**The birefringence and volume per atom of crystals of space group I-42d that contain oxygen**

I used VASP 6.6.1 with PBEsol to calculate the birefringence and volume per atom for 8 crystals of space group I-42d that contain oxygen. The table gives the values I obtained.

| crystal | birefringence, extraordinary less ordinary index | volume per atom (Å³) |
|---|---|---|
| LiBO2 | 0.021 | 7.2 |
| GeO2 | 0.012 | 16.1 |
| SiO2 | 0.003 | 15.3 |
| SnO2 | 0.001 | 22.0 |
| NaBO2 | −0.005 | 8.5 |
| CO2 | −0.008 | 7.6 |
| Mg2GeO4 | −0.015 | 12.1 |
| Zn2SiO4 | −0.023 | 11.4 |

The volume per atom ranges from 7.2 Å³ for LiBO2 to 22.0 Å³ for SnO2. As far as this table shows, the volume per atom does not follow the birefringence in any obvious way.